# Data for films with (0001) faces that contain oxygen: mean nearest-neighbour distance and surface energy

I used LAMMPS with rigid-ion Morse to calculate the mean nearest-neighbour distance and surface energy of 16 films with (0001) faces that contain oxygen. The table collects the results.

```
crystal         crystal structure    film  mean nearest-neighbour distance (Å)  surface energy (J/m²)
SiO2(0001)                 P3_221   9.1 Å                                1.546                    2.6
Al2O3(0001)                  R-3c   8.8 Å                                1.751                    2.7
TiNiO3(0001)                  R-3   4.6 Å                                1.779                    2.4
MgSiO3(0001)                  R-3   9.1 Å                                1.789                    1.5
MgGeO3(0001)                  R-3   4.6 Å                                1.889                    1.2
TiZnO3(0001)                  R-3  13.8 Å                                1.924                    1.0
MgTiO3(0001)                  R-3  18.5 Å                                1.930                    1.1
TiCoO3(0001)                  R-3  14.0 Å                                1.931                    1.0
Ti3Zn2O8(0001)               R-3m   9.4 Å                                1.950                    0.7
Sc2O3(0001)                  R-3c   4.8 Å                                1.988                    1.8
ZnSnO3(0001)                  R-3  14.0 Å                                1.997                    0.9
MgSnO3(0001)                  R-3  18.6 Å                                2.012                    1.0
MgO(0001)                P6_3/mmc   8.5 Å                                2.025                    0.9
Li2MnO2(0001)               P-3m1  10.5 Å                                2.031                    0.7
CaSnO3(0001)                  R-3  15.2 Å                                2.084                    1.0
Gd2O3(0001)                 P-3m1  11.9 Å                                2.315                    0.6
```

In this table the largest mean nearest-neighbour distance belongs to Gd2O3(0001), with 2.315 Å, and the smallest mean nearest-neighbour distance to SiO2(0001), with 1.546 Å. The surface energy and the mean nearest-neighbour distance tend to move in opposite directions, with some exceptions. One deviation concerns CaSnO3(0001) and Ti3Zn2O8(0001): with 1.0 J/m² against 0.7 J/m², CaSnO3(0001) has the higher surface energy, yet its mean nearest-neighbour distance, 2.084 Å, is larger than the 1.950 Å of Ti3Zn2O8(0001).